## Comparison of crystals of two elements by calculated volume per atom, maximum atomic spin moment and density

The table reports volume per atom, maximum atomic spin moment and density for 10 crystals of two elements. These values were not measured but calculated, with rev-vdW-DF2 in VASP. The mean atomic mass listed in the table is obtained from the formula alone, not from the calculations.

```
crystal    structure  volume per atom (Å³)  max. spin moment of an atom (μB)  density (g/cm³)  mean atomic mass (u)
VTe2          P6_3mc                 25.15                              0.80             6.74                 102.0
CoBr2           C2/m                 23.41                              2.25             5.17                  72.9
FeCl3            R-3                 22.71                              3.83             2.97                  40.5
MnCl3            R-3                 22.42                              3.67             2.99                  40.3
CrCl3            R-3                 21.83                              2.84             3.01                  39.6
MnPb           P2_13                 20.03                              3.21            10.86                 131.1
NiCl2           R-3m                 19.48                              1.42             3.68                  43.2
FeSe     zinc blende                 18.07                              0.62             6.19                  67.4
AlCo            R-3m                 12.15                              0.62             5.87                  43.0
VCo        CsCl type                 11.88                              1.18             7.68                  54.9
```

Crystals with a higher mean atomic mass tend to have a higher density as well. The tendency does not hold for CoBr2 and VCo. With a mean atomic mass of 72.9 u, CoBr2 exceeds VCo (54.9 u), but its density, 5.17 g/cm³, is lower than that of VCo, 7.68 g/cm³. Although the atoms of CoBr2 are heavier, it is less dense than VCo. This is explained by the room they take up, with a volume per atom of 23.41 Å³ against 11.88 Å³.